**Computed shear modulus, linear thermal expansion coefficient at 300 K and heat capacity at 300 K across crystals that contain lead**

For 15 crystals that contain lead, the shear modulus, linear thermal expansion coefficient at 300 K and heat capacity at 300 K were calculated with PBEsol, using VASP, and the results are collected in the table.

```
crystal       structure  shear modulus (GPa)  linear thermal expansion at 300 K (×10⁻⁶/K)  isobaric heat capacity at 300 K (J/(K·mol of atoms))
Na2LiPb           F-43m                 8.97                                         40.5                                                    26
Mg3PbS4           Pm-3m                42.96                                         21.1                                                    24
PbSnS2             R-3m                33.62                                         20.8                                                    25
YZnPb      half-Heusler                16.37                                         19.7                                                    26
CdPb2Te3          P-3m1                19.39                                         19.5                                                    26
SnPbSe2            R-3m                31.58                                         19.1                                                    25
CdPb3Te4           R-3m                19.28                                         19.1                                                    26
CdPb2SeS2         P-3m1                25.04                                         18.8                                                    25
YCu2Pb          Heusler                29.88                                         18.2                                                    25
BaPb               Cmcm                14.10                                         16.4                                                    26
Mg8Si3Pb          Pm-3m                37.79                                         15.0                                                    23
PtPb          NiAs type                35.06                                         12.6                                                    25
Y3PbC             Pm-3m                63.92                                          8.8                                                    23
Ge3PbO8            Immm                81.68                                          8.7                                                    19
PbTiO3             P4mm                46.75                                          0.3                                                    20
```

In most pairs of crystals, the one with the higher heat capacity at 300 K has the lower shear modulus. Mg3PbS4 and Mg8Si3Pb go against this tendency: Mg3PbS4 has the higher heat capacity at 300 K (24 J/(K·mol of atoms) against 23 J/(K·mol of atoms)), yet its shear modulus is higher, 42.96 GPa against 37.79 GPa. Of all crystals in the table, Ge3PbO8 has the highest shear modulus, at 81.68 GPa, and Na2LiPb the lowest, at 8.97 GPa.